### Calculated band gaps of crystals of space group P3m1

Using GPAW 26.7.0 at the PBE0@PBE level, we obtain the band gaps for 8 crystals of space group P3m1. The table below summarizes them. The geometries rest on PBE, with which we relax each crystal before the calculations reported here. The calculations do not produce the mean atomic mass. We obtain it from the formula.

```
crystal       band gap (eV)  mean atomic mass (u)
Ba2SrZr2SnO9            6.5                 53.83
Si3SnO8                 5.7                 27.58
AlGa2N3                 4.1                 34.74
AlGaInN3                2.5                 42.26
ZnCdSe2                 2.2                 83.93
Al2InSb3                1.7                 89.01
InAlSb2                 1.4                 96.33
GaInAsP                 1.4                 72.61
```

For the 4 crystals that contain indium, the band gap averages 1.8 eV. The remaining crystals average 4.6 eV. As a rule, though not without exception, the crystals with the larger band gap show the lower mean atomic mass. Ba2SrZr2SnO9 and AlGa2N3 depart from the trend. With a band gap of 6.5 eV, Ba2SrZr2SnO9 exceeds AlGa2N3 (4.1 eV), yet the mean atomic mass of Ba2SrZr2SnO9, 53.83 u, is higher than that of AlGa2N3, 34.74 u. Such calculations do not establish that all of these crystals can be made, and some of them have so far appeared only on paper.